**Table of Young's modulus and longitudinal speed of sound for crystals that contain copper**

For 19 crystals that contain copper, the Young's modulus and longitudinal speed of sound below were calculated with PET-OMAD-S in UPET 0.3.1.

```
crystal	Young's modulus (GPa)	longitudinal speed of sound (km/s)
In7Cu2Ag2Au (P2)	27.12	3.0
Cu2IN (C2)	34.74	4.0
Ba2CuBrO2 (R-3m)	35.45	3.5
CuI (wurtzite)	42.39	3.4
Cu3SbTe4 (I-42m)	46.54	3.5
CdCu2SnTeSe3 (Ama2)	49.93	3.7
CdCu2SnTeSe3 (Aem2)	50.57	3.7
InCu2Au (P-3m1)	67.59	3.5
Cu3Sn (Cu3Au type)	94.00	4.1
TiAlCu2 (P4mm)	98.30	5.3
Al4CuIr (Pmmn)	101.26	5.0
LiZr4CuSb6 (I-42m)	108.68	4.4
LiCu3 (Cu3Au type)	110.11	4.7
AlCu (Pmmn)	135.98	5.7
ZnBe2Cu3 (P-3m1)	142.67	5.4
CaCu2Si2 (I4/mmm)	150.21	6.1
Ta2Al5Cu (P4/mmm)	196.01	5.5
CuRu (R-3m)	217.33	5.5
AlCuW (Imma)	260.80	5.4
```

The Young's modulus tends to be higher where the longitudinal speed of sound is higher. Compare Cu2IN and InCu2Au: the longitudinal speed of sound is 4.0 km/s against 3.5 km/s, the Young's modulus 34.74 GPa against 67.59 GPa, so Cu2IN combines a higher longitudinal speed of sound with a Young's modulus that is lower. The 5 crystals that contain aluminium have a mean longitudinal speed of sound of 5.4 km/s, the others one of 4.2 km/s. The longitudinal speed of sound ranges from 3.0 km/s for In7Cu2Ag2Au to 6.1 km/s for CaCu2Si2.